### Films with (001) faces: work function, density of states near the Fermi level and net spin moment per atom

The table below lists the work function, density of states near the Fermi level and net spin moment per atom of 18 films with (001) faces, all calculated with LDA in SIESTA. The crystal structures were relaxed with PBEsol beforehand.

| crystal | crystal structure | film | work function (eV) | DOS within 0.2 eV of the Fermi level (states/eV per atom) | net moment per atom (μB) |
|---|---|---|---|---|---|
| MgCo2O3(001) | – | 12 Å, Mg at the surface | 3.16 | 1.22 | 0.964 |
| MnSi(001) | P2_13 | 6.7 Å | 4.41 | 0.67 | 0.827 |
| Fe2Si(001) | I4/mmm | 17.6 Å | 4.56 | 0.94 | 0.883 |
| MnAlGe(001) | P4/nmm | 5.8 Å | 4.60 | 0.55 | 0.732 |
| FeCo(001) | Imma | 15.9 Å | 4.88 | 0.83 | 2.163 |
| GaMo4S8(001) | F-43m | 4.8 Å | 4.89 | 0.39 | 0.000 |
| AlCoRu(001) | Cmcm | 8.5 Å | 4.90 | 1.34 | 0.567 |
| VO2(001) | rutile | 5.6 Å | 4.91 | 0.54 | 0.324 |
| Cr3Se4(001) | C2/m | 11.2 Å | 4.94 | 0.49 | 1.359 |
| MnFe2Ni3(001) | P2/m | 18.2 Å | 4.96 | 1.16 | 1.492 |
| MnSe2(001) | Pa-3 | 11.6 Å | 4.96 | 0.81 | 0.670 |
| CoNiRh2(001) | – | 8 Å, Ni at the surface | 4.97 | 1.64 | 0.847 |
| Co2PdPt(001) | – | 9 Å, Pd at the surface | 5.00 | 1.36 | 1.101 |
| Co2PtIr(001) | – | 9 Å, Ir at the surface | 5.09 | 1.56 | 1.067 |
| CoRu(001) | Cmcm | 11.7 Å | 5.18 | 1.53 | 0.298 |
| CoRh(001) | P2/m | 18.9 Å | 5.18 | 1.64 | 0.931 |
| CoRh2Ru(001) | – | 8 Å, Ru at the surface | 5.27 | 1.56 | 0.320 |
| NiCu(001) | C2/m | 3.8 Å | 5.38 | 1.87 | 0.115 |

I don't see any clear relation between net spin moment per atom and work function in this table.